Calculated maximum shift of a host atom, outward shift of the neighbours and defect formation energy for point defects in crystals that contain gallium

Logged here are 8 point defects in crystals that contain gallium with their maximum shift of a host atom, outward shift of the neighbours and defect formation energy, computed at the PBEsol level using Quantum ESPRESSO 7.5.

| crystal | crystal structure | defect | max. shift of a host atom (Å) | mean outward shift of neighbours (Å) | defect formation energy (eV) |
|---|---|---|---|---|---|
| Al3Ga3In2N8 | Pm | Al-on-Ga antisite (site 1 of 3), cell of 32 atoms | 0.0 | -0.04 | -1.676 |
| GaBP2 | P3m1 | P-on-Ga antisite (site 1 of 2), cell of 32 atoms | 0.1 | 0.04 | 1.793 |
| GaIn3As2P2 | Amm2 | Ga-on-In antisite (site 2 of 2), cell of 32 atoms | 0.1 | -0.14 | -0.231 |
| Ga2InN3 | P3m1 | In vacancy (site 2 of 2), cell of 35 atoms | 0.2 | 0.05 | 5.749 |
| GaIn3P4 | P-43m | Ga vacancy, cell of 31 atoms | 0.2 | -0.21 | 4.448 |
| InGaZnO4 | R3m | In vacancy, cell of 27 atoms | 0.3 | 0.20 | 8.737 |
| AlGa2InO6 | R3 | In vacancy, cell of 39 atoms | 0.3 | 0.11 | 7.980 |
| GaCuO2 | P6_3/mmc | O vacancy, cell of 31 atoms | 0.4 | -0.13 | 4.628 |

On the whole, crystals with a higher defect formation energy also have a larger maximum shift of a host atom. The tendency is not without exceptions. Compare the In vacancy in InGaZnO4 and the O vacancy in GaCuO2. Although the In vacancy in InGaZnO4 has the higher defect formation energy (8.737 eV, with 4.628 eV for the O vacancy in GaCuO2), its maximum shift of a host atom is smaller, at 0.3 Å against 0.4 Å. Splitting the table, the 3 crystals that contain oxygen average 7.115 eV in defect formation energy, and the rest average 2.017 eV. For the defect energies, atoms are exchanged with the pure elements, and the defects carry no charge.